**Calculated band gaps for crystals of three elements**

Calculations with r2SCAN+D4 in the unnamed plane-wave code gave the band gaps listed here. The table holds 13 crystals of three elements. Unlike the other columns, the mean atomic mass is not computed. The formula gives it.

| crystal | structure | mean atomic mass (u) | band gap (eV) |
|---|---|---|---|
| CsHgBr3 | cubic perovskite | 114.64 | 0.00 |
| BiVO4 | I4_1/amd | 53.99 | 2.87 |
| BeSO4 | I-4 | 17.51 | 7.96 |
| LiBH4 | P6_3mc | 3.63 | 7.34 |
| BiVO4 | I4_1/a | 53.99 | 2.40 |
| CsSnI3 | cubic perovskite | 126.46 | 0.39 |
| BaZrO3 | cubic perovskite | 55.31 | 3.75 |
| MnV2O6 | C2/m | 28.09 | 0.61 |
| BaSiO3 | P2_12_12_1 | 42.68 | 5.42 |
| RbCdF3 | cubic perovskite | 50.97 | 3.96 |
| TlCdF3 | cubic perovskite | 74.76 | 4.28 |
| BaLiF3 | cubic perovskite | 40.25 | 7.41 |
| Na2MoO4 | spinel | 29.42 | 4.87 |

- Crystals with a larger band gap mostly have a lower mean atomic mass.
- The tendency does not hold for TlCdF3 and MnV2O6. The band gap is 4.28 eV for TlCdF3 and 0.61 eV for MnV2O6. The mean atomic mass is 74.76 u for TlCdF3 and 28.09 u for MnV2O6, so higher for TlCdF3.
- The mean band gap is 1.96 eV for the 3 crystals that contain vanadium, and 4.54 eV for the others.
- The band gap ranges from 0.00 eV for CsHgBr3 to 7.96 eV for BeSO4.